For 12 films that contain yttrium, the table lists the electron affinity, surface energy and ionisation energy as computed with PBEsol. I ran all calculations in Quantum ESPRESSO 7.5.

| crystal | crystal structure | film | electron affinity (eV) | surface energy (J/m²) | ionisation energy (eV) |
|---|---|---|---|---|---|
| KYF4(11-20) | R-3m | 5.9 Å | 1.538 | 0.438 | 7.868 |
| YTeF(11-20) | R-3m | 6.1 Å | 3.451 | 0.571 | 4.523 |
| YAuO2(10-10) | P6_3/mmc | 12.2 Å | 3.024 | 0.731 | 5.553 |
| YScN2(110) | P4/mmm | 7.0 Å | 3.128 | 1.092 | 3.174 |
| Y2Sc3N5(110) | I4/mmm | 4.7 Å | 2.661 | 1.108 | 3.038 |
| YSc2N3(110) | I4/mmm | 4.6 Å | 2.681 | 1.116 | 2.963 |
| YSc4N5(001) | I4/m | 6.8 Å | 3.286 | 1.228 | 3.407 |
| YCoO3(11-20) | R-3c | 5.3 Å | 4.811 | 1.266 | 4.955 |
| YNbO4(010) | C2/c | 5.5 Å | 3.075 | 1.293 | 7.115 |
| YScIn2N4(010) | C2/m | 6.7 Å | 3.780 | 2.002 | 4.084 |
| YScAl2N4(11-20) | R-3m | 7.8 Å | 2.656 | 2.393 | 3.411 |
| Y2Si3N4O3(100) | P-42_1m | 11.4 Å | 2.988 | 2.582 | 4.633 |

The surface energy ranges from 0.438 J/m² for KYF4(11-20) to 2.582 J/m² for Y2Si3N4O3(100). I find no clear relation between the electron affinity and the surface energy in this set. I find a similar electron affinity for Y2Sc3N5(110) and YScAl2N4(11-20), 2.661 eV against 2.656 eV, while the surface energy separates them clearly, 1.108 J/m² against 2.393 J/m².